Calculated minimum direct gap and electron affinity of films with (001) faces that contain chlorine

GPAW calculations with PBE0@PBE gave the minimum direct gap and electron affinity of the 7 films with (001) faces that contain chlorine tabulated below. All calculations use structures relaxed earlier with PBEsol.

```
crystal	crystal structure	film	minimum direct gap (eV)	electron affinity (eV)
RbCl(001)	rock salt	19.6 Å	6.8	0.625
KCl(001)	rock salt	12.5 Å	7.0	0.633
KAgCl2(001)	–	11 Å, K at the surface	5.5	0.778
NaAgCl2(001)	–	11 Å, Na at the surface	5.6	2.148
LiAgCl2(001)	–	11 Å, Li at the surface	5.7	2.547
AgCl(001)	rock salt	16.3 Å	4.6	3.660
Hg2P3Cl(001)	C2/c	11.2 Å	1.2	4.612
```

The minimum direct gap mostly falls as the electron affinity rises, being smaller in crystals whose electron affinity is larger. The tendency fails for LiAgCl2(001) compared with KAgCl2(001): electron affinity 2.547 eV against 0.778 eV, yet minimum direct gap 5.7 eV against 5.5 eV, so its minimum direct gap is larger despite its larger electron affinity. The electron affinity is largest for Hg2P3Cl(001) and smallest for RbCl(001), at 4.612 eV and 0.625 eV.